### Films that contain gallium: calculated surface energy and work function

In this example we computed the surface energy and work function of 13 films that contain gallium. Every calculation used PBEsol and was run in VASP 6.6.1.

| crystal | crystal structure | film | surface energy (J/m²) | work function (eV) |
|---|---|---|---|---|
| GaBSb2(11-20) | P3m1 | 6.0 Å | 0.4 | 4.21 |
| AlGa2Sb2As(100) | I-4m2 | 10.7 Å | 0.4 | 4.38 |
| Ga3Bi2As(010) | Imm2 | 6.5 Å | 0.5 | 4.41 |
| LiGa3(111) | Cu3Au type | 9.3 Å | 0.6 | 4.08 |
| MgGaIn2(110) | I-4m2 | 4.4 Å | 0.7 | 4.01 |
| Ga4In(100) | P4/nbm | 5.7 Å | 0.7 | 4.31 |
| LiGaAu(110) | half-Heusler | 6.4 Å | 0.7 | 3.63 |
| SrGa4(100) | I4/mmm | 4.4 Å | 0.8 | 3.91 |
| ScTaGa2As2(110) | F222 | 6.6 Å | 1.3 | 4.24 |
| MgSc2Ga2(100) | P4/mbm | 14.5 Å | 1.6 | 3.61 |
| ZrGa3(100) | I4/mmm | 9.7 Å | 1.7 | 4.26 |
| TaGaAs(001) | C2 | 11.3 Å | 1.8 | 4.19 |
| GaMoAs(100) | I4mm | 4.9 Å | 1.8 | 4.68 |

We also compared the work function with the surface energy, but in this table the two showed no clear relation. A close look at GaBSb2(11-20) and ScTaGa2As2(110) was useful. Their work function was almost equal, 4.21 eV and 4.24 eV, yet the surface energy was 0.4 J/m² for GaBSb2(11-20) and 1.3 J/m² for ScTaGa2As2(110). We split the table into two groups. The 5 crystals that contain arsenic had a mean work function of 4.38 eV, and the rest had a mean of 4.00 eV. Of all the crystals, GaMoAs(100) had the largest work function (4.68 eV), while MgSc2Ga2(100) had the smallest (3.61 eV).